Calculated ionisation energy and band gap for sheets that contain chlorine

The following table gives calculated values of ionisation energy and band gap for 13 sheets that contain chlorine. All calculations used rev-vdW-DF2 and were run in Quantum ESPRESSO.

```
crystal                    form  ionisation energy (eV)  band gap (eV)
GeSnPCl                2 layers                     5.8           1.01
PbHClO                 2 layers                     6.1           2.92
CoIrCl6                2 layers                     6.4           0.96
ZrNCl                  2 layers                     6.8           1.82
CdSnCl4                2 layers                     7.0           2.91
SnPbCl2O2              2 layers                     7.2           2.07
PbCl2      parallel, Cl over Pb                     7.5           2.98
CdSiCl6            single layer                     7.7           3.71
ZnGeCl6                2 layers                     7.8           2.31
ZnCl2                  2 layers                     7.9           4.21
CdCl2                  3 layers                     8.1           3.47
MgCl2                  2 layers                     8.3           5.73
CaCl2              single layer                     8.4           5.74
```

The ionisation energy is highest for CaCl2 and lowest for GeSnPCl, at 8.4 eV and 5.8 eV respectively. Crystals with a larger band gap tend to have a higher ionisation energy as well. The trend does not hold for every pair. PbHClO has the larger band gap (2.92 eV against 2.07 eV), yet its ionisation energy is lower than that of SnPbCl2O2 (6.1 eV against 7.2 eV). Averaged over the 3 crystals that contain tin, the ionisation energy is 6.7 eV, compared with 7.5 eV for the remaining crystals.